**Computed ionisation energy, electron affinity and minimum direct gap for films that contain tin**

Here we collect ionisation energy, electron affinity and minimum direct gap of 7 films that contain tin, each value calculated with RPBE using VASP. The structures come from an earlier relaxation with PBE, a different method from the one used here.

```
crystal         crystal structure              film  ionisation energy (eV)  electron affinity (eV)  minimum direct gap (eV)
SnO2(100)                P4_2/nmc            10.8 Å                   6.514                     6.1                     0.56
SnF2(001)                P4_12_12            19.3 Å                   5.837                     2.4                     3.85
GeSn2C(11-20)                 R3m             7.9 Å                   4.112                     3.9                     0.37
Si3GeSn2(100)                Imm2   6.2 Å, H-capped                   4.541                     3.6                     0.95
Rb2SnF6(11-20)              P-3m1             9.3 Å                   8.007                     3.0                     4.99
Tl2SnCl6(111)               Fm-3m            11.9 Å                   7.286                     4.5                     2.74
Ge3Sn(11-20)                  R3m  10.6 Å, H-capped                   4.377                     3.9                     0.48
```

Rb2SnF6(11-20) has the largest minimum direct gap in the table, at 4.99 eV, and GeSn2C(11-20) the smallest, at 0.37 eV. The table shows the minimum direct gap mostly following the ionisation energy: higher ionisation energy, larger minimum direct gap. Not every pair follows the pattern. For SnO2(100) and SnF2(001), the ionisation energies are 6.514 eV and 5.837 eV, so SnO2(100) has the higher ionisation energy, yet the minimum direct gaps are 0.56 eV and 3.85 eV, and the minimum direct gap of SnO2(100) is the smaller one. Mean minimum direct gap: 0.60 eV for the 3 crystals that contain germanium, 3.04 eV for all others.